# Mean nearest-neighbour distance, minimum optical phonon frequency and formation energy: values for crystals of space group P3m1

For each of 11 crystals of space group P3m1, the table records the mean nearest-neighbour distance, minimum optical phonon frequency and formation energy as calculated with PBEsol in GPAW.

```
crystal   mean nearest-neighbour distance (Å)  min. optical phonon at Γ (cm⁻¹)  formation energy (eV/atom)
TaSi2B                                 2.2877                           229.81                        0.05
LaScO3                                 2.1795                           133.31                       -3.39
Si2Ge                                  2.3786                            71.18                        0.02
In2CS                                  2.2654                            65.48                        0.24
InBAsP                                 2.1475                            62.65                        0.14
CdCuS2                                 2.3182                            53.04                       -0.34
MgZn3S4                                2.3336                            50.27                       -0.96
In2AsP                                 2.5733                            43.37                       -0.21
Ga2InSb3                               2.6713                            32.83                       -0.10
ZnCdHgS3                               2.4241                            27.49                       -0.53
InAuSb2                                2.6930                            26.25                        0.10
```

Crystals with a larger mean nearest-neighbour distance tend to have a lower minimum optical phonon frequency, although the relation is not strict. One exception is TaSi2B: its mean nearest-neighbour distance of 2.2877 Å is larger than the 2.1475 Å of InBAsP, but its minimum optical phonon frequency, 229.81 cm⁻¹, is higher than that of InBAsP, 62.65 cm⁻¹. At one end of the range stands TaSi2B, with a minimum optical phonon frequency of 229.81 cm⁻¹. At the other stands InAuSb2, with 26.25 cm⁻¹.